Lattice parameter a and formation energy for crystals of space group P3m1

For 14 crystals of space group P3m1 we calculated the lattice parameter a and formation energy with rev-vdW-DF2 in VASP. The values are set out in the following table.

| crystal | a (Å) | formation energy (eV/atom) |
|---|---|---|
| TaMo3Te5Se3 | 3.480 | -0.39 |
| ReSnTe4 | 3.972 | 0.16 |
| VCrSe2S2 | 3.174 | -0.76 |
| Au2SnPbS5 | 3.839 | -0.21 |
| MoSbS3 | 3.957 | -0.22 |
| GePbSeC | 3.257 | 0.36 |
| HfWS4 | 3.430 | -1.12 |
| AlTlPN | 3.102 | -0.23 |
| ZrSnTe4 | 4.039 | -0.47 |
| Sc2Pb2Se5 | 3.954 | -1.08 |
| Re4Te5SeS2 | 3.343 | 0.06 |
| HgSnSb2Te5 | 4.402 | -0.14 |
| ScGaGe2Se5 | 3.876 | -0.69 |
| Ga3In5Se8 | 3.952 | -0.49 |

Comparing lattice parameter a with formation energy across the table shows no obvious pattern. The formation energy ranges from -1.12 eV/atom for HfWS4 to 0.36 eV/atom for GePbSeC.